## Calculated distance to the site's neighbours and change in volume per atom of point defects in crystals that contain antimony

For this exercise, the distance to the site's neighbours and change in volume per atom of 7 point defects in crystals that contain antimony were calculated with PBEsol, using VASP, and collected in the table below.

| crystal | crystal structure | defect | mean distance to neighbours (Å) | change in volume (%) |
|---|---|---|---|---|
| CsRbSb2O6 | Fm-3m | Tl-doped, cell of 40 atoms | 2.824 | 0.1 |
| Sb | R-3m | Si-doped, +1.5% biaxial strain in the (0001) plane, cell of 32 atoms | 2.968 | −0.4 |
| Mg3Sb2 | P-3m1 | Ge-doped, cell of 30 atoms | 2.752 | −1.4 |
| Al2Ga4SbAs5 | P3m1 | 12.5% Be | 2.296 | −1.6 |
| InSb | I-4m2 | 6.25% Pb, +1.5% biaxial strain in the (001) plane | 2.962 | 0.9 |
| In2SbAs | P-4m2 | 25% Zn | 2.535 | −6.5 |
| GaAlSb2 | P3m1 | Sn-doped, cell of 48 atoms | 2.831 | 1.6 |

As a rule, though not without exceptions, the crystals with the larger distance to the site's neighbours were also those with the larger change in volume per atom. Comparing Si-doped Sb with Sn-doped GaAlSb2 gave a counterexample. The distance to the site's neighbours of Si-doped Sb, 2.968 Å, was larger than that of Sn-doped GaAlSb2, 2.831 Å, whereas its change in volume per atom, −0.4 %, was smaller than the 1.6 % found for Sn-doped GaAlSb2.